This table covers 10 crystals that contain tellurium. The minimum direct gap and effective hole mass shown for each were calculated with LDA, with GPAW as the code. The crystal structures used here had been relaxed beforehand with rev-vdW-DF2.

| crystal | structure | minimum direct gap (eV) | hole mass (mₑ) |
|---|---|---|---|
| Ge2Bi3SbTe8 | Pm | 0.395 | 0.08 |
| Ge4TeSe3 | P4mm | 0.536 | 0.10 |
| Ge7SnTe3Se5 | Pm | 0.573 | 0.31 |
| Sn4Te2SeS | Pm | 0.625 | 0.18 |
| Mo4Te5SeS2 | Pm | 0.824 | 1.41 |
| WMoTe3Se | Pm | 0.842 | 1.51 |
| Sc4PbTe7 | P-3m1 | 0.849 | 0.46 |
| W4Te3Se5 | Pm | 0.907 | 1.19 |
| WMo3Te5S3 | Pm | 0.951 | 2.13 |
| AgBiTeCl2 | Cmcm | 1.498 | 1.02 |

Looking at the effective hole mass, WMo3Te5S3 comes out on top with 2.13 mₑ, and Ge2Bi3SbTe8 comes last with 0.08 mₑ. The effective hole mass and the minimum direct gap mostly move together here. A crystal with a larger effective hole mass usually also has a larger minimum direct gap. One exception is WMoTe3Se compared with AgBiTeCl2: WMoTe3Se has the larger effective hole mass of the two (1.51 mₑ against 1.02 mₑ), yet its minimum direct gap is smaller (0.842 eV against 1.498 eV). We see this again when comparing Mo4Te5SeS2 with Sc4PbTe7. The effective hole mass is 1.41 mₑ for Mo4Te5SeS2 and 0.46 mₑ for Sc4PbTe7, and the minimum direct gap is 0.824 eV and 0.849 eV respectively, so Mo4Te5SeS2 combines the larger effective hole mass with the smaller minimum direct gap of the two. On average, the effective hole mass is 1.68 mₑ for the 3 crystals that contain molybdenum and 0.48 mₑ for all others.